**Density and volume per atom of crystals that contain tin**

The table lists the density and volume per atom of 14 crystals that contain tin, calculated with LDA in SIESTA. Unlike the other columns, the mean atomic mass is not calculated but taken from the formula. Keep in mind that volumes from LDA are usually slightly too small, so the densities are slightly too high. Not all of these crystals are necessarily possible to make, and some exist only on paper. Calculations like these cannot settle that question.

```
crystal	structure	density (g/cm³)	volume per atom (Å³)	mean atomic mass (u)
Si5Sn	P3m1	3.270	21.93	43.2
SnS2	rutile	4.343	23.30	60.9
Al3Sn	P6_3/mmc	4.426	18.72	49.9
Cs2SnI5Br	I4mm	5.390	37.62	122.1
CdCu2SnSe3S	Cm	5.644	23.06	78.4
HfGeSn2As4	Cm	5.998	27.28	98.5
GeSn2C	P3m1	6.162	21.70	80.5
SnTe2	Fd-3m	6.899	30.00	124.6
Ba3Sn2O7	I4/mmm	6.982	15.09	63.5
Ni3Sn	Cu3Au type	10.063	12.16	73.7
Ni8Cu2Ag2Sn3Sb	I4/mmm	10.117	13.24	80.6
Mo3Sn	Pm-3n	10.510	16.06	101.6
Zr2AuIrSn2	R3m	10.578	21.17	134.8
Hf4ZnSn	C2/m	12.794	19.43	149.7
```

In most cases, a crystal with a higher density also has a higher mean atomic mass. Compare Ni3Sn with Cs2SnI5Br. The density of Ni3Sn is higher (10.063 g/cm³ against 5.390 g/cm³), while its mean atomic mass is lower (73.7 u against 122.1 u). Although the atoms of Cs2SnI5Br are heavier, Cs2SnI5Br is less dense than Ni3Sn because they take up more room, 37.62 Å³ per atom against 12.16 Å³. Density is mean atomic mass divided by volume per atom, so the extra volume outweighs the extra mass. Similar density does not mean similar mean atomic mass. For SnTe2 and Ba3Sn2O7 the density is 6.899 g/cm³ and 6.982 g/cm³, the mean atomic mass 124.6 u and 63.5 u.